Here we consider 10 crystals that contain lithium and report their band gaps, which were calculated at the G0W0@PBE level with VASP. Structural relaxation had been carried out beforehand with PBE, and these structures were used without change. The mean atomic mass is not a result of the calculations but follows directly from the chemical formula.

```
crystal               mean atomic mass (u)  band gap (eV)
Li3Al2GaO6 (C2/m)                       20           7.47
Li5TaO5 (C2/m)                          27           5.72
LiAgF2 (I-42d)                          38           3.80
Li6Br3N (Fm-3m)                         30           3.61
LiGaO2 (P4/mmm)                         27           2.32
LiCoO2 (P6_3mc)                         24           1.92
NaLiCu2O4 (P-1)                         28           1.86
Li3N (P6/mmm)                            9           1.75
Li2TaNbS6 (R3)                          48           1.45
LiZnN (half-Heusler)                    29           1.08
```

There is no evident connection here between the mean atomic mass and the band gap. In terms of band gap, the table spans from LiZnN, at 1.08 eV, up to Li3Al2GaO6, at 7.47 eV.